## Density and lattice parameter a of crystals of space group I4/m that contain copper

Here are 6 crystals of space group I4/m that contain copper with their density and lattice parameter a, all calculated with r2SCAN in the unnamed plane-wave code.

```
crystal    density (g/cm³)  a (Å)
CuPb2TeO6            8.993  5.411
Cu4W                11.735  5.648
Cu4Mo                9.382  5.653
Al4Cu                3.804  6.175
Mg4CuO5              4.299  6.670
Cu4Pd                9.815  8.146
```

The lattice parameter a tells you little about the density here. The two show no clear link in this table. The lattice parameter a ranges from 5.411 Å for CuPb2TeO6 up to 8.146 Å for Cu4Pd.